## Films with (10-10) faces: calculated mean nearest-neighbour distance and density of states near the Fermi level

Using LDA within the unnamed code, we calculated the mean nearest-neighbour distance and density of states near the Fermi level of 7 films with (10-10) faces. The results are collected in the table.

\begin{tabular}{lrrrr}
\hline
crystal & crystal structure & film & mean nearest-neighbour distance (Å) & DOS within 0.2 eV of the Fermi level (states/eV per atom) \\
\hline
Ti(10-10) & – & 13 Å, Ti at the surface & 2.63 & 1.28 \\
CoRe2W(10-10) & – & 9 Å, W at the surface & 2.58 & 1.11 \\
CoRe3(10-10) & P6\_3/mmc & 9.2 Å & 2.57 & 0.89 \\
TiS(10-10) & NiAs type & 13.8 Å & 2.39 & 0.86 \\
Cd3NiO4(10-10) & – & 12 Å, Ni at the surface & 2.02 & 0.45 \\
Ta3Ru2N5(10-10) & – & 7 Å, Ru at the surface & 2.02 & 0.42 \\
Ta3V2N5(10-10) & – & 7 Å, V at the surface & 2.01 & 0.59 \\
\hline
\end{tabular}

A larger mean nearest-neighbour distance is, for the most part, accompanied by a higher density of states near the Fermi level. A counterexample is given by Ta3Ru2N5(10-10) and Ta3V2N5(10-10). With a mean nearest-neighbour distance of 2.02 Å, Ta3Ru2N5(10-10) exceeds Ta3V2N5(10-10) (2.01 Å) in this respect, but its density of states near the Fermi level, 0.42 states/eV per atom, is lower than the 0.59 states/eV per atom found for Ta3V2N5(10-10). Among the crystals considered, Ti(10-10) has the highest density of states near the Fermi level (1.28 states/eV per atom), while Ta3Ru2N5(10-10) has the lowest (0.42 states/eV per atom).